Maximum atomic spin moment and maximum gap near the Fermi level of point defects in crystals that contain germanium

Calculated maximum atomic spin moment and maximum gap near the Fermi level are tabulated for 8 point defects in crystals that contain germanium. Calculations were done with HSEsol in VASP 6.6.1. Relaxation of the structures was done earlier, with PBEsol, a different method.

```
crystal,crystal structure,defect,max. spin moment of an atom (μB),max. gap near the Fermi level (eV)
CrGeTe3,–,"16.7% Al, sheet",3.364,1.13
Ge3N4,P6_3/m,"Ge vacancy, cell of 27 atoms",0.802,1.22
Ge3Sn3N8,Pm,"Sn vacancy (site 1 of 3), cell of 27 atoms",0.632,1.27
GeSn3O8,Pmmm,"Sn vacancy (site 1 of 3), cell of 23 atoms",0.583,0.47
GeO2,Pbcn,"Ag-doped, cell of 24 atoms",0.351,1.34
Rb2GeS3,C2/m,16.7% Br,0.250,1.22
SiGe2Sn3N8,Pm,"In-doped, cell of 28 atoms",0.237,1.44
Si2GeN4,Cc,"Sb-doped, cell of 28 atoms",0.196,1.86
```

A tendency is seen: as the maximum atomic spin moment rises, the maximum gap near the Fermi level mostly falls. Against this trend, the maximum gap near the Fermi level of the Ge vacancy in Ge3N4 (1.22 eV) is larger than that of the Sn vacancy in GeSn3O8 (0.47 eV), even though the maximum atomic spin moment of the Ge vacancy in Ge3N4 (0.802 μB) is larger than that of the Sn vacancy in GeSn3O8 (0.583 μB). Sb-doped Si2GeN4 has the largest maximum gap near the Fermi level in the table, at 1.86 eV. The Sn vacancy in GeSn3O8 has the smallest, at 0.47 eV. The 4 crystals that contain nitrogen have a mean maximum gap near the Fermi level of 1.45 eV, the others a mean of 1.04 eV.